Calculated formation energy, mean nearest-neighbour distance, density and minimum direct gap of crystals of three elements

Using VASP, we computed the formation energy, mean nearest-neighbour distance, density and minimum direct gap of 7 crystals of three elements at the revTPSS level. The results are listed in the table.

```
crystal	formation energy (eV/atom)	mean nearest-neighbour distance (Å)	density (g/cm³)	minimum direct gap (eV)
AlIn4Sb5 (I-4m2)	-0.0323	2.790	5.366	0.15
BiSbSe3 (Cc)	-0.2874	2.712	6.865	0.72
Sr2PbO4 (I4/mmm)	-2.0419	2.209	6.384	1.76
HfPtSi (half-Heusler)	-0.9680	2.615	12.117	2.08
BSbO4 (P6_422)	-1.4532	1.544	3.668	2.35
Al3AsP2 (P3m1)	-0.5366	2.386	2.823	2.52
PbAs2O6 (P-31m)	-1.3026	1.937	6.504	2.71
```

In general, the mean nearest-neighbour distance increases with the formation energy, so that a higher formation energy mostly goes along with a larger mean nearest-neighbour distance. Comparing BSbO4 and Sr2PbO4 shows a deviation from this behaviour, since BSbO4 combines a higher formation energy (−1.4532 eV/atom against −2.0419 eV/atom) with a mean nearest-neighbour distance that is smaller (1.544 Å against 2.209 Å). With a mean nearest-neighbour distance of 2.790 Å, AlIn4Sb5 stands at the upper end of the range, while BSbO4, at 1.544 Å, marks the lower end.